Minimum direct gap and ionisation energy calculated for films with (11-20) faces that contain selenium

The minimum direct gap and ionisation energy of 11 films with (11-20) faces that contain selenium, calculated at the PBE level with GPAW, are listed in the table. All calculations were carried out on structures previously relaxed with PBEsol.

```
crystal            crystal structure    film  minimum direct gap (eV)  ionisation energy (eV)
Mg4TeSeS2(11-20)                P3m1   4.2 Å                      3.3                   6.293
CdSe(11-20)                 wurtzite   4.3 Å                      2.2                   5.858
ZnSe(11-20)                 wurtzite   7.9 Å                      2.2                   5.831
Zn2TeSe(11-20)                  P3m1   4.1 Å                      2.7                   5.748
ZnHgSe2(11-20)                  P3m1   4.1 Å                      2.2                   5.701
MgHgTeSe(11-20)                 P3m1   8.9 Å                      1.4                   5.680
HgSe(11-20)                 wurtzite  10.9 Å                      0.6                   5.334
Cd2HgTe2Se(11-20)               P3m1   9.0 Å                      1.1                   5.197
NaBiSe2(11-20)                   R3m   9.8 Å                      1.4                   5.184
Hg2TeSe(11-20)                  P3m1  11.2 Å                      0.6                   5.107
ScTlSe2(11-20)                  R-3m   7.8 Å                      1.5                   4.732
```

With 6.293 eV, the ionisation energy of Mg4TeSeS2(11-20) is the highest in the set. The lowest ionisation energy, 4.732 eV, is calculated for ScTlSe2(11-20). In most cases, the ionisation energy is higher where the minimum direct gap is larger. One counterexample is found in ScTlSe2(11-20), whose minimum direct gap is larger than that of HgSe(11-20) (1.5 eV against 0.6 eV) while its ionisation energy is lower (4.732 eV against 5.334 eV).